This data set lists the elastic constant C33 and transverse speed of sound of 19 crystals that contain zirconium, all calculated with PET-OMat-S in UPET 0.3.1.

```
crystal    structure  C33 (GPa)  transverse speed of sound (km/s)
ZrCuPb      P6_3/mmc      126.2                             2.148
ZrInFeAu        P4mm      136.0                             1.789
Zr2CuPt       P4/mmm      156.2                             1.620
ZrTe       NiAs type      177.1                             2.838
ZrSi4GeN8        I-4      234.0                             4.323
ZrV2H4        I4_1/a      242.8                             3.360
ZrO2        P4_2/nmc      256.0                             3.144
Zr2TaSiC2       P3m1      305.1                             3.752
Zr3Hf3N8        R-3m      336.2                             2.993
ZrHfTaN3       P-3m1      365.6                             3.111
ZrHf3N4         R-3m      382.2                             3.344
ZrV2N3         P-3m1      399.4                             4.176
Zr2W2C3          R3m      419.7                             3.073
Zr3HfC3N         R3m      426.3                             4.449
ZrTi5N6        P-3m1      438.7                             5.116
ZrN        NiAs type      468.1                             4.394
Zr4HfN5         I4/m      492.4                             3.923
ZrTi2WN4       P-3m1      543.3                             4.249
Zr2Ta2VN5      P-6m2      675.4                             4.181
```

The transverse speed of sound ranges from 1.620 km/s for Zr2CuPt to 5.116 km/s for ZrTi5N6. Crystals with a higher transverse speed of sound mostly have a higher elastic constant C33 as well, though not in every case. ZrSi4GeN8 and Zr2W2C3 go against this tendency. The transverse speed of sound of ZrSi4GeN8 (4.323 km/s) is higher than that of Zr2W2C3 (3.073 km/s), yet its elastic constant C33 (234.0 GPa) is lower than the elastic constant C33 of Zr2W2C3 (419.7 GPa). The transverse speed of sound hardly separates ZrSi4GeN8 (4.323 km/s) from ZrTi2WN4 (4.249 km/s), whereas the elastic constant C33 does: 234.0 GPa for ZrSi4GeN8 and 543.3 GPa for ZrTi2WN4. If the table is split into the 11 crystals that contain nitrogen and the rest, the mean transverse speed of sound is 4.024 km/s for the first group and 2.716 km/s for the second.